### Films that contain zinc: electron affinity, band gap and ionisation energy

The table below lists the electron affinity, band gap and ionisation energy of 7 films that contain zinc. All values were calculated with WC in GPAW. For the geometry, structures that had previously been relaxed with PBE were used.

| crystal | crystal structure | film | electron affinity (eV) | band gap (eV) | ionisation energy (eV) |
|---|---|---|---|---|---|
| ZnBi2O6(001) | P4_2/mnm | 5.0 Å | 6.074 | 0.358 | 6.431 |
| ZnSe2(110) | Pa-3 | 9.0 Å | 4.358 | 0.807 | 5.165 |
| Zn2SeS(11-20) | R3m | 7.9 Å | 3.872 | 2.076 | 5.947 |
| MgZnO2(11-20) | R3m | 6.5 Å | 3.687 | 1.996 | 5.683 |
| MgZn2CdTe4(010) | Cm | 9.0 Å | 3.670 | 1.766 | 5.436 |
| ZnS(11-20) | wurtzite | 3.8 Å | 3.101 | 3.289 | 6.390 |
| ZnTe(110) | zinc blende | 4.4 Å | 2.986 | 2.429 | 5.415 |

Of all the crystals in the table, ZnS(11-20) had the largest band gap (3.289 eV), and ZnBi2O6(001) had the smallest band gap (0.358 eV). When the crystals were compared, those with a larger band gap mostly had a smaller electron affinity. An exception to this was Zn2SeS(11-20): its band gap (2.076 eV) was larger than that of MgZn2CdTe4(010) (1.766 eV), but its electron affinity (3.872 eV) was larger than that of MgZn2CdTe4(010) (3.670 eV).